**Worked example with crystals of space group P3m1: formation energy, density and density of states near the Fermi level**

In this example, SIESTA 5.4.2 and PBE were used to calculate the formation energy, density and density of states near the Fermi level for 19 crystals of space group P3m1, and the results are collected in the table below.

```
crystal     formation energy (eV/atom)  density (g/cm³)  DOS within 0.2 eV of the Fermi level (states/eV per atom)
AlGaSbP3                        -0.146              3.5                                                      0.288
Si3Ge4Sn                         0.074              4.2                                                      0.084
SrMgCuSb2                       -0.445              5.0                                                      0.466
CrRuN2                          -0.230              6.8                                                      0.449
Cr3Al2WC2                       -0.149              7.4                                                      0.807
CoNiSi                          -0.444              7.4                                                      0.777
VMoAs2                          -0.287              7.7                                                      0.683
Hg2PBr                          -0.303              8.2                                                      0.243
Co7SiGe                         -0.108              8.4                                                      1.163
ZrHfTiN3                        -1.921              8.8                                                      0.353
TiTaNbC3                        -0.788              9.0                                                      0.318
Cu2AgRh                          0.152              9.9                                                      0.764
WMoCO                           -0.327             10.4                                                      0.397
Nb2WCN2                         -0.924             10.4                                                      0.190
TiWC                            -0.514             10.6                                                      0.330
HfTa3Al2C2                      -0.624             11.1                                                      0.330
TaWMoAs3                        -0.130             11.1                                                      0.545
ZrW3N4                          -0.455             11.4                                                      0.599
Ir3Ru7                          -0.030             15.2                                                      0.854
```

Within this table, knowing the density of a crystal does not help to predict its formation energy in any clear way. Looking down the column, Ir3Ru7 has the highest density in the table (15.2 g/cm³), while AlGaSbP3 has the lowest (3.5 g/cm³).